**Crystals that contain palladium: formation energy, volume per atom and net spin moment per atom**

For 17 crystals that contain palladium, the formation energy, volume per atom and net spin moment per atom listed here come from calculations with PBEsol, carried out in the unnamed code. The mean atomic mass shown alongside follows from the formula alone and is not a calculated result.

| crystal | formation energy (eV/atom) | mean atomic mass (u) | volume per atom (Å³) | net moment per atom (μB) |
|---|---|---|---|---|
| SmCdPd (P-62m) | −0.6155 | 123.06 | 22.210 | 1.983 |
| In2Co3Pd3Bi2 (Pmm2) | 0.0618 | 114.37 | 17.690 | 0.258 |
| FePd6Pt (Cmcm) | −0.0546 | 111.18 | 14.352 | 0.644 |
| Fe3Ag4Pd3Pt2 (P2/m) | 0.0840 | 109.04 | 14.756 | 0.958 |
| Pd2IrRuGe2 (P4/nmm) | −0.1780 | 108.56 | 15.215 | 0.104 |
| FePdSn4 (I422) | −0.2072 | 106.18 | 19.318 | 0.189 |
| Fe5Pd4Pt (P4/mmm) | −0.0622 | 90.00 | 13.254 | 1.626 |
| Co2Ni2PdPt (P3m1) | 0.0510 | 89.46 | 12.181 | 0.925 |
| Mn2Fe3Pd7 (Fmmm) | −0.0427 | 85.20 | 13.801 | 1.574 |
| Al2CoPd6 (Cm) | −0.4546 | 83.49 | 13.953 | 0.248 |
| NiPd (R-3m) | 0.0733 | 82.56 | 12.714 | 0.533 |
| Fe2PdRu (P4/mmm) | 0.1893 | 79.80 | 13.038 | 1.722 |
| Co9Pd5 (P3m1) | 0.0883 | 75.89 | 12.122 | 1.231 |
| Fe3CoNi4Pd4 (Pmm2) | −0.0349 | 73.91 | 12.166 | 1.196 |
| Ni4Pd3Si (Pm) | −0.1885 | 72.76 | 12.129 | 0.130 |
| Mn2ZnPd (P4/mmm) | 0.0301 | 70.42 | 13.658 | 0.000 |
| Fe2CoNi4Pd (Pmmm) | −0.0390 | 63.98 | 11.203 | 1.285 |

The largest volume per atom in the table belongs to SmCdPd, at 22.210 Å³, while Fe2CoNi4Pd sits at the other end with 11.203 Å³. Broadly speaking, a higher mean atomic mass goes hand in hand with a larger volume per atom in this table.

Not every crystal follows suit. Although Co2Ni2PdPt exceeds Mn2ZnPd in mean atomic mass, with 89.46 u against 70.42 u, its volume per atom of 12.181 Å³ is smaller than that of Mn2ZnPd, which is 13.658 Å³. The 5 crystals in the table that contain nickel have a mean volume per atom of 12.079 Å³, compared with 15.281 Å³ for the rest.